# Films with (11-20) faces that contain nitrogen: density of states near the Fermi level, mean nearest-neighbour distance and band gap

We run VASP with PBEsol on 12 films with (11-20) faces that contain nitrogen and report their calculated density of states near the Fermi level, mean nearest-neighbour distance and band gap in the table.

\begin{tabular}{lrrrrr}
\hline
crystal & crystal structure & film & DOS within 0.2 eV of the Fermi level (states/eV per atom) & mean nearest-neighbour distance (Å) & band gap (eV) \\
\hline
AlBSbN(11-20) & R3m & 10.2 Å & 0.1 & 1.79 & 0.000 \\
NbVN2(11-20) & P3m1 & 9.2 Å & 0.7 & 1.88 & 0.000 \\
TiMoN2(11-20) & P-6m2 & 7.0 Å & 0.6 & 1.98 & 0.000 \\
HfN(11-20) & wurtzite & 5.2 Å & 0.4 & 2.03 & 0.000 \\
ZrMoN2(11-20) & P-6m2 & 4.5 Å & 0.6 & 2.04 & 0.000 \\
TiNbCN(11-20) & R3m & 6.1 Å & 0.4 & 2.04 & 0.000 \\
ZnCdNF(11-20) & P3m1 & 10.2 Å & 0.2 & 2.05 & 0.000 \\
ZrTiN2(11-20) & P-6m2 & 9.1 Å & 0.5 & 2.08 & 0.000 \\
TaNbCN(11-20) & R-3m & 6.3 Å & 0.6 & 2.09 & 0.000 \\
TaWN2(11-20) & P-6m2 & 8.7 Å & 0.4 & 2.11 & 0.000 \\
TaN(11-20) & – & 7 Å, Ta at the surface & 0.5 & 2.13 & 0.000 \\
Sr2N(11-20) & R-3m & 9.5 Å & 0.4 & 2.41 & 0.000 \\
\hline
\end{tabular}

At 2.41 Å, the mean nearest-neighbour distance of Sr2N(11-20) exceeds that of every other crystal here, and at 1.79 Å, the mean nearest-neighbour distance of AlBSbN(11-20) falls below all the rest. Sorting by the mean nearest-neighbour distance leaves the density of states near the Fermi level without any clear pattern. Compare ZrMoN2(11-20) and ZnCdNF(11-20): the mean nearest-neighbour distance is almost equal (2.04 Å, 2.05 Å), whereas the density of states near the Fermi level differs clearly (0.6 states/eV per atom, 0.2 states/eV per atom).